The table below lists the defect formation energy, density of states near the Fermi level, maximum shift of a host atom and outward shift of the neighbours of 14 point defects in crystals that contain copper, all calculated with PBEsol in the unnamed code.

```
crystal   crystal structure                                                       defect  defect formation energy (eV)  DOS within 0.4 eV of the Fermi level (states/eV per atom)  max. shift of a host atom (Å)  mean outward shift of neighbours (Å)
YCu               CsCl type                           Cu-on-Y antisite, cell of 32 atoms                           2.0                                                        0.7                          0.387                                 0.059
CoCuSn2               P-3m1                          Cu-on-Co antisite, cell of 36 atoms                           0.0                                                        0.6                          0.086                                 0.057
Al7Cu                  P2/m                                 Cu vacancy, cell of 31 atoms                           0.7                                                        0.4                          0.113                                 0.011
Zn2NiCu                Pmmm                                 Ni vacancy, cell of 31 atoms                           1.1                                                        0.4                          0.054                                -0.014
MnCuSb                I-4m2                                 Sb vacancy, cell of 23 atoms                           2.9                                                        0.4                          0.084                                -0.024
Ca2Al7Cu               P4mm        Ca vacancy (next to 12 Al and 4 Cu), cell of 39 atoms                           3.1                                                        0.3                          0.137                                -0.024
Cu3Ge              P6_3/mmc                          Cu-on-Ge antisite, cell of 24 atoms                           0.0                                                        0.3                          0.049                                -0.025
TbCuAs2              P4/nmm                                 Tb vacancy, cell of 31 atoms                           4.7                                                        1.7                          0.046                                -0.030
Al6Cu5Ir               Pmmm   Cu vacancy (next to 8 Al, 5 Cu and 1 Ir), cell of 23 atoms                           0.2                                                        0.3                          0.181                                -0.048
In3Cu8Ag                R3m  In vacancy (next to 3 Ag, 12 Cu and 1 In), cell of 35 atoms                           1.9                                                        0.4                          0.527                                -0.051
Cu4Pt                  Immm                                 Pt vacancy, cell of 34 atoms                           1.2                                                        0.4                          0.068                                -0.054
Cu4Pd                  I4/m                                 Pd vacancy, cell of 29 atoms                           1.6                                                        0.3                          0.075                                -0.057
ZrTaCu                 I4mm                                 Zr vacancy, cell of 26 atoms                           2.2                                                        0.9                          0.212                                -0.061
ThCu2Si2             I4/mmm                                 Cu vacancy, cell of 24 atoms                           1.1                                                        0.3                          0.093                                -0.093
```

Within this table, knowing the maximum shift of a host atom of a crystal does not help to predict its defect formation energy in any clear way. Among these crystals, the In vacancy in In3Cu8Ag has the largest maximum shift of a host atom (0.527 Å). The smallest value, 0.046 Å, is found for the Tb vacancy in TbCuAs2.

Keep in mind that the defects are neutral and that their energies are given for exchange of atoms with the pure elements.